Computed elastic constant C11, maximum zone-centre phonon frequency without LO shift, formation energy and elastic constant C44 of crystals of space group I-4m2

For 9 crystals of space group I-4m2, the following table gives the elastic constant C11, maximum zone-centre phonon frequency without LO shift, formation energy and elastic constant C44. These values come from calculations with SevenNet-0, carried out in SevenNet.

```
crystal    C11 (GPa)  max. phonon at Γ, no LO shift (cm⁻¹)  formation energy (eV/atom)  C44 (GPa)
Zn3Te2Se       72.28                                   191                       -0.55       22.7
BaMnIrAs2     100.12                                   207                       -0.63       17.2
TiAl2Ag       112.70                                   284                       -0.24       24.0
Mg3Se2S        77.31                                   318                       -1.30       25.4
ErMnCoSi2     186.97                                   361                       -0.74       58.9
ZrNiRuSi2     199.96                                   475                       -0.81       42.5
TiMoC         455.25                                   750                       -0.64       75.6
HfSi2SnO8     359.27                                   967                       -2.66       83.8
NbSi2BiO8     305.18                                   997                       -2.29       36.1
```

- Crystals with a higher elastic constant C44 tend to have a higher elastic constant C11 as well, although this is a tendency rather than a strict rule.
- A counterexample is provided by ErMnCoSi2, whose elastic constant C44 of 58.9 GPa is higher than the 36.1 GPa of NbSi2BiO8, while its elastic constant C11 (186.97 GPa) is nevertheless lower than the 305.18 GPa of NbSi2BiO8.
- If we separate out the 4 crystals that contain silicon, their mean elastic constant C44 is 55.3 GPa, while the others average 33.0 GPa.